## Comparing minimum direct gaps across crystals that contain indium

We calculated the minimum direct gaps of 8 crystals that contain indium with HSE06. The calculations were run in VASP. The results are in the table. Before these calculations, the structures had been relaxed with a different method, PBE. The mean atomic mass follows from the formula alone. It is not a result of the calculations.

```
crystal     structure  minimum direct gap (eV)  mean atomic mass (u)
YScAlInO6          R3                     5.46                  37.2
ScAlIn2O6          R3                     3.96                  39.8
Cs2InAgCl6      Fm-3m                     2.42                  70.1
AlGa2InSb4      P-4m2                     0.63                  96.0
In2CS             R3m                     0.30                  68.4
YAlIn2N4           Cm                     1.96                  50.2
GaInB2N4        P-42m                     3.06                  32.8
InCo3SnS2        R-3m                     0.99                  67.8
```

- The minimum direct gap is largest for YScAlInO6, at 5.46 eV. It is smallest for In2CS, at 0.30 eV.
- Crystals with a higher mean atomic mass mostly have a smaller minimum direct gap. This is a trend, not a strict rule.
- Compare Cs2InAgCl6 with InCo3SnS2. The mean atomic mass is higher for Cs2InAgCl6 (70.1 u) than for InCo3SnS2 (67.8 u). But the minimum direct gap of Cs2InAgCl6 (2.42 eV) is larger than that of InCo3SnS2 (0.99 eV).